**Results for point defects in crystals that contain zinc: distance to the site's neighbours, maximum gap near the Fermi level and substitution energy**

We calculated the distance to the site's neighbours, maximum gap near the Fermi level and substitution energy of 15 point defects in crystals that contain zinc with PBEsol, using the unnamed code. The results are collected in the table.

```
crystal	crystal structure	defect	mean distance to neighbours (Å)	max. gap near the Fermi level (eV)	substitution energy (eV)
ZnCdSeS	R3m	Ga-doped, cell of 32 atoms	2.45	0.2	1.0
Cu2ZnSnS4	I-4	Sc-doped, cell of 32 atoms	2.44	0.3	-2.7
ZnHgS2	P6_3mc	Se-doped, cell of 32 atoms	2.50	0.4	0.1
MgZnSn2O6	R3	Cu-doped, cell of 40 atoms	2.06	0.7	2.5
ZnCdSi2As4	I-4	Tl-doped, cell of 40 atoms	2.69	0.7	1.4
InGaZnO4	R3m	Ir-doped, cell of 28 atoms	2.03	0.7	6.1
ZnO	wurtzite	As-doped, cell of 48 atoms	2.05	0.8	2.8
Zn2Si2As3P	C2	S-doped, cell of 32 atoms	2.39	0.8	0.6
MgZnO2	Cm	Sn-doped, cell of 24 atoms	2.23	0.9	1.7
ZnS	wurtzite	Pt-doped, cell of 36 atoms	2.36	1.1	3.2
ZnBeTe2	I-42d	B-doped, cell of 32 atoms	2.40	1.1	3.3
Zn4BeTe2Se3	Imm2	Al-doped, cell of 30 atoms	2.56	1.1	1.2
MgZn4Se4S	R3m	Bi-doped, cell of 30 atoms	2.83	1.3	2.2
ZnSi2SnO7	C2	B-doped, cell of 33 atoms	1.47	2.7	3.9
MgZnSiO4	Imma	B-doped, cell of 56 atoms	1.85	2.9	3.7
```

No crystal in the table exceeds the substitution energy of Ir-doped InGaZnO4, which is 6.1 eV, and none falls below that of Sc-doped Cu2ZnSnS4, which is -2.7 eV. There is a tendency for the distance to the site's neighbours to be smaller when the substitution energy is higher.

Compare Bi-doped MgZn4Se4S with Sc-doped Cu2ZnSnS4. The substitution energy of Bi-doped MgZn4Se4S is higher (2.2 eV against -2.7 eV), while its distance to the site's neighbours is larger (2.83 Å against 2.44 Å), contrary to the tendency. Averaged over the 6 crystals that contain oxygen, the substitution energy is 3.4 eV. The remaining crystals give a mean of 1.1 eV.

All defects considered here are neutral. Their energies refer to atoms exchanged with the pure elements.